Films that contain iron: density of states near the Fermi level, surface energy and maximum atomic spin moment

Below are PBE results for 8 films that contain iron. The calculations were run in the unnamed plane-wave code and give the density of states near the Fermi level, surface energy and maximum atomic spin moment of each crystal.

| crystal | crystal structure | film | DOS within 0.2 eV of the Fermi level (states/eV per atom) | surface energy (J/m²) | max. spin moment of an atom (μB) |
|---|---|---|---|---|---|
| Fe3Ni2(010) | Fmmm | 5.7 Å | 1.154 | 2.29 | 2.866 |
| Fe5Ni(11-20) | R-3m | 7.8 Å | 1.083 | 0.81 | 2.861 |
| Fe2CoNi(010) | Cm | 3.8 Å | 1.107 | 2.32 | 2.856 |
| FeNi(101) | P4/mmm | 8.2 Å | 0.900 | 2.16 | 2.831 |
| Fe3CoB2(110) | Fmm2 | 7.2 Å | 0.769 | 2.62 | 2.569 |
| Fe3C(100) | Pnma | 12.5 Å | 0.834 | 2.98 | 2.557 |
| FeCo3B2(110) | Fmm2 | 7.3 Å | 0.914 | 2.57 | 2.556 |
| MnFeGe4(100) | I422 | 5.9 Å | 0.631 | 1.13 | 2.237 |

Of all crystals listed, Fe3Ni2(010) has the largest maximum atomic spin moment (2.866 μB). MnFeGe4(100) has the smallest maximum atomic spin moment (2.237 μB). Sorting by density of states near the Fermi level roughly sorts the crystals by maximum atomic spin moment as well. Where the density of states near the Fermi level is higher, the maximum atomic spin moment is usually larger. FeCo3B2(110) and Fe3CoB2(110) run against this trend. FeCo3B2(110) has the higher density of states near the Fermi level (0.914 states/eV per atom against 0.769 states/eV per atom). Yet its maximum atomic spin moment is smaller, at 2.556 μB against 2.569 μB. The 4 crystals that contain nickel have a mean maximum atomic spin moment of 2.853 μB. For the others, the mean is 2.480 μB.